**The densities of states near the Fermi level of crystals that contain tin**

Listed below are the densities of states near the Fermi level of 15 crystals that contain tin, as calculated in VASP with rSCAN. Prior to these calculations, the crystal structures were relaxed with r2SCAN. The column for the mean atomic mass is derived from the formula of each crystal rather than from the calculations.

| crystal | structure | DOS within 0.2 eV of the Fermi level (states/eV per atom) | mean atomic mass (u) |
|---|---|---|---|
| GeSn3C2 | P3m1 | 0.14 | 75.46 |
| Ni4SiSn3 | Pm | 0.30 | 77.37 |
| NiCu2Sn | P-6m2 | 0.58 | 76.12 |
| SiGe5Sn2 | P3m1 | 0.07 | 78.58 |
| AuSn8Sb | C222 | 0.45 | 126.84 |
| NbSnPb2O6 | P4/mmm | 0.43 | 72.20 |
| Au5Sn | R32 | 0.26 | 183.93 |
| Si2GeSn | P3m1 | 0.17 | 61.88 |
| RuSn2 | I4/mcm | 0.60 | 112.83 |
| CuAu3Sn2 | Immm | 0.31 | 148.65 |
| Ba2SnPbO6 | P4/mmm | 0.18 | 69.66 |
| AuPdSn8 | C222 | 0.38 | 125.31 |
| Cu2AuSn | P-6m2 | 0.41 | 110.69 |
| GeSn4C3 | P-4m2 | 0.09 | 72.94 |
| GeSn3Pb4 | P-43m | 0.17 | 157.19 |

The density of states near the Fermi level ranges from 0.07 states/eV per atom for SiGe5Sn2 to 0.60 states/eV per atom for RuSn2. No clear connection between the mean atomic mass and the density of states near the Fermi level can be discerned in these data.